### Results for crystals that contain strontium: minimum direct gaps

For 16 crystals that contain strontium, the minimum direct gaps come from calculations with PBE in VASP. The table collects them. All structures come from an earlier relaxation with PBEsol. The mean atomic mass comes from the formula, not from the calculations.

| crystal | structure | minimum direct gap (eV) | mean atomic mass (u) |
|---|---|---|---|
| Sr2CaF6 | Immm | 7.176 | 36.59 |
| Sr2NbAlO6 | P4/mmm | 1.102 | 39.11 |
| SrCaO2 | P4/mmm | 3.295 | 39.92 |
| BaSrTi2O6 | Pm | 2.227 | 41.67 |
| Sr4AlGa3Si4H4 | P3m1 | 1.053 | 43.94 |
| Sr3Nb2O8 | R-3m | 4.430 | 44.36 |
| Sr2TaAlO6 | P4/mmm | 1.732 | 47.92 |
| Sr4NbRhO8 | C2/m | 0.800 | 48.16 |
| Sr2HfTiO6 | Pmm2 | 2.871 | 49.76 |
| Sr2HfTiO6 | P4/m | 2.700 | 49.76 |
| BaSrF4 | P4/nmm | 6.936 | 50.16 |
| BaSrHfTiO6 | P4/nmm | 1.844 | 54.73 |
| Sr2TiBr2N2 | I4/mmm | 0.444 | 58.70 |
| Sr3Bi2O8 | R-3m | 1.228 | 62.22 |
| SrHfO3 | P4/mbm | 3.884 | 62.82 |
| BaSrHf2O6 | I-42m | 3.977 | 67.79 |

Sr2CaF6 has the largest minimum direct gap in the table, 7.176 eV. Sr2TiBr2N2 has the smallest, 0.444 eV. The mean atomic mass does not follow the minimum direct gap in any clear way here. The mean minimum direct gap is 1.296 eV for the 3 crystals that contain aluminium, and 3.216 eV for the others.